Worked example: minimum direct gaps of crystals of space group P3_121

The following table contains calculated values of minimum direct gaps for 12 crystals of space group P3_121. The calculations were carried out in GPAW with HSE06@PBE. The structures were not relaxed in these calculations. They had already been relaxed with r2SCAN. It should be kept in mind that the mean atomic mass follows from the formula and is not a result of the calculations.

| crystal | minimum direct gap (eV) | mean atomic mass (u) |
|---|---|---|
| Te | 0.728 | 127.60 |
| HgTe | 1.296 | 164.09 |
| Se | 1.927 | 78.97 |
| HgS | 2.429 | 116.33 |
| InNO4 | 4.017 | 32.14 |
| BSbO4 | 4.439 | 32.76 |
| ZrO2 | 6.203 | 41.07 |
| AlAsO4 | 6.267 | 27.65 |
| BAsO4 | 6.565 | 24.95 |
| BNO4 | 7.942 | 14.80 |
| SiO2 | 8.094 | 20.03 |
| B2O3 | 8.789 | 13.92 |

Of all crystals in the table, B2O3 has the largest minimum direct gap, 8.789 eV, while Te has the smallest minimum direct gap, 0.728 eV. In general, the mean atomic mass tends to be lower where the minimum direct gap is larger. This is a tendency, not a strict rule. The trend does not hold everywhere. Compared with InNO4, ZrO2 has a larger minimum direct gap (6.203 eV against 4.017 eV), but its mean atomic mass is higher (41.07 u against 32.14 u). When the mean minimum direct gap is taken separately, 6.540 eV is obtained for the 8 crystals that contain oxygen and 1.595 eV for the others.